## Computed defect formation energy and outward shift of the neighbours of selected silicon vacancies

The following table summarises the defect formation energy and outward shift of the neighbours of 8 silicon vacancies, each calculated with PBEsol as implemented in Quantum ESPRESSO.

| crystal | crystal structure | defect | defect formation energy (eV) | mean outward shift of neighbours (Å) |
|---|---|---|---|---|
| Ti3NbSi4 | Pmmm | Si vacancy (site 2 of 2), −1.2% biaxial strain in the (001) plane, cell of 31 atoms | 2.25 | -0.03 |
| Si3Ge3N8 | C2 | Si vacancy (site 2 of 2), cell of 27 atoms | 10.53 | 0.15 |
| Si | Ia-3 | Si vacancy, cell of 31 atoms | 1.71 | -0.41 |
| SiPb2Se4 | P2_1/c | Si vacancy, cell of 27 atoms | 2.86 | 0.17 |
| Ge2SiN4 | I-42d | Si vacancy, cell of 27 atoms | 10.76 | 0.06 |
| ZrHfSi2O8 | I-4 | Si vacancy (site 2 of 2), cell of 23 atoms | 14.25 | 0.20 |
| Si5C | I-4m2 | Si vacancy (site 1 of 3), cell of 29 atoms | 0.52 | -0.36 |
| Si2GeN4 | Pm | Si vacancy (site 4 of 4), cell of 27 atoms | 11.76 | 0.07 |

The largest outward shift of the neighbours in the table belongs to the Si vacancy in ZrHfSi2O8, with 0.20 Å, and the smallest outward shift of the neighbours to the Si vacancy in Si, with -0.41 Å. In most cases, a larger outward shift of the neighbours goes together with a higher defect formation energy. The Si vacancy in SiPb2Se4 is an exception to this trend: its outward shift of the neighbours is larger than that of the Si vacancy in Ge2SiN4 (0.17 Å against 0.06 Å), yet its defect formation energy is lower (2.86 eV against 10.76 eV).